The values in the table are computed ones: the density and mean nearest-neighbour distance of 10 crystals of space group R-3m, from PBE+D2 runs in Quantum ESPRESSO 7.5. The mean atomic mass in the table is not a result of the calculations but follows directly from the formula.

| crystal | density (g/cm³) | mean nearest-neighbour distance (Å) | mean atomic mass (u) |
|---|---|---|---|
| C | 2.3 | 1.4218 | 12.0 |
| MgCl2 | 2.3 | 2.5125 | 31.7 |
| MnCl2 | 3.1 | 2.5308 | 41.9 |
| GeSnS2 | 5.0 | 2.7415 | 63.9 |
| GeSnSe2 | 6.1 | 2.8421 | 87.3 |
| NbMo | 9.1 | 2.7153 | 94.4 |
| CdSnAs2 | 7.2 | 2.7974 | 95.2 |
| Sb2Se3 | 5.9 | 2.8363 | 96.1 |
| GeSnTe2 | 6.6 | 3.0092 | 111.6 |
| Sb2Te3 | 6.5 | 3.0259 | 125.3 |

Among these crystals, C has the smallest mean nearest-neighbour distance, 1.4218 Å, while Sb2Te3 has the largest mean nearest-neighbour distance, 3.0259 Å. A higher mean atomic mass is usually found in the crystals with a larger mean nearest-neighbour distance, although not in every case. Compare GeSnSe2 with CdSnAs2. Although GeSnSe2 has a larger mean nearest-neighbour distance (2.8421 Å versus 2.7974 Å), its mean atomic mass is lower (87.3 u versus 95.2 u).